# Calculated minimum direct gap, ionisation energy and electron affinity of films with (010) faces

This table gives minimum direct gap, ionisation energy and electron affinity for 6 films with (010) faces. They were computed in VASP at the HSE06 level. Structures used here come from an earlier relaxation with PBEsol.

| crystal | crystal structure | film | minimum direct gap (eV) | ionisation energy (eV) | electron affinity (eV) |
|---|---|---|---|---|---|
| TiO2(010) | Pbcn | 11.0 Å | 4.12 | 8.1 | 4.016 |
| Li2AgCl3(010) | Immm | 7.9 Å | 4.71 | 6.8 | 2.161 |
| PdSeS(010) | P2_1/c | 5.7 Å | 1.54 | 5.8 | 4.514 |
| AlGa2AsP2(010) | Cm | 7.8 Å | 2.11 | 5.8 | 3.914 |
| AlGa2In2P5(010) | Imm2 | 7.9 Å | 2.28 | 5.7 | 3.911 |
| Ge2TeS(010) | Cm | 10.0 Å | 1.00 | 4.9 | 4.026 |

The electron affinity and the minimum direct gap tend to move in opposite directions: a larger electron affinity usually goes with a smaller minimum direct gap. Compare TiO2(010) and AlGa2AsP2(010): the electron affinity is 4.016 eV for TiO2(010) and 3.914 eV for AlGa2AsP2(010), while the minimum direct gap is 4.12 eV and 2.11 eV. So the crystal with the larger electron affinity here has the larger minimum direct gap.